## Results for point defects in crystals that contain mercury: change in volume per atom and distance to the site's neighbours

Using SevenNet at the SevenNet-0 level, I obtained the change in volume per atom and distance to the site's neighbours of 8 point defects in crystals that contain mercury, as listed below.

| crystal | crystal structure | defect | change in volume (%) | mean distance to neighbours (Å) |
|---|---|---|---|---|
| Zn3HgTe4 | P3m1 | 8.33% Al | 0.4 | 2.6913 |
| CaHg | CsCl type | In-doped, cell of 32 atoms | 0.4 | 3.3040 |
| Na6HgSb | P-6m2 | In-doped, cell of 48 atoms | 0.5 | 3.4714 |
| Hg4Pt | Im-3m | 25% Mg | -4.4 | 2.6485 |
| ZnCdHg2Te4 | Pmm2 | Ga-doped, cell of 32 atoms | -0.8 | 2.7229 |
| InHg | R-3m | 6.25% Zn | -0.8 | 2.9032 |
| Zn4HgS5 | R3m | As-doped, cell of 30 atoms | 0.9 | 2.4893 |
| GaCuHg2S4 | I-4 | 25% Ag | -1.6 | 2.5470 |

Sorting the crystals by change in volume per atom does not bring their distance to the site's neighbours into any recognisable order.